The table lists the volume per atom and minimum direct gap of 15 crystals of space group Imma, calculated with PBEsol in GPAW 26.7.0.

```json
[
  {"crystal": "LuAlO3", "volume per atom (Å³)": 10.0, "minimum direct gap (eV)": 4.473},
  {"crystal": "Mg2ZrO4", "volume per atom (Å³)": 11.8, "minimum direct gap (eV)": 3.927},
  {"crystal": "MgH2", "volume per atom (Å³)": 16.6, "minimum direct gap (eV)": 2.931},
  {"crystal": "SrTiO3", "volume per atom (Å³)": 11.8, "minimum direct gap (eV)": 1.961},
  {"crystal": "MgTiO3", "volume per atom (Å³)": 10.1, "minimum direct gap (eV)": 1.926},
  {"crystal": "MgZnGeO4", "volume per atom (Å³)": 10.6, "minimum direct gap (eV)": 1.899},
  {"crystal": "LaVN2F2", "volume per atom (Å³)": 15.9, "minimum direct gap (eV)": 1.365},
  {"crystal": "LaTiNO2", "volume per atom (Å³)": 12.0, "minimum direct gap (eV)": 0.984},
  {"crystal": "Sc2AlInN4", "volume per atom (Å³)": 10.9, "minimum direct gap (eV)": 0.930},
  {"crystal": "ZnCdGeO4", "volume per atom (Å³)": 11.6, "minimum direct gap (eV)": 0.923},
  {"crystal": "BaPdS2", "volume per atom (Å³)": 21.8, "minimum direct gap (eV)": 0.594},
  {"crystal": "YAlSe3", "volume per atom (Å³)": 22.9, "minimum direct gap (eV)": 0.583},
  {"crystal": "CrCuSnS4", "volume per atom (Å³)": 18.3, "minimum direct gap (eV)": 0.418},
  {"crystal": "SnSeS", "volume per atom (Å³)": 24.7, "minimum direct gap (eV)": 0.268},
  {"crystal": "SiGe4", "volume per atom (Å³)": 22.3, "minimum direct gap (eV)": 0.237}
]
```

With 4.473 eV, the minimum direct gap of LuAlO3 is the largest in the table. The minimum direct gap of SiGe4, 0.237 eV, is the smallest. On the whole, the volume per atom and the minimum direct gap move in opposite directions: where the volume per atom is larger, the minimum direct gap is mostly smaller.

Compare MgH2 with Sc2AlInN4: the volume per atom is larger for MgH2 (16.6 Å³) than for Sc2AlInN4 (10.9 Å³), while the minimum direct gap of MgH2 (2.931 eV) is larger than that of Sc2AlInN4 (0.930 eV). This is an exception to the tendency. The volume per atom of LuAlO3 (10.0 Å³) is close to that of MgTiO3 (10.1 Å³). Their minimum direct gap, however, differs clearly, at 4.473 eV against 1.926 eV.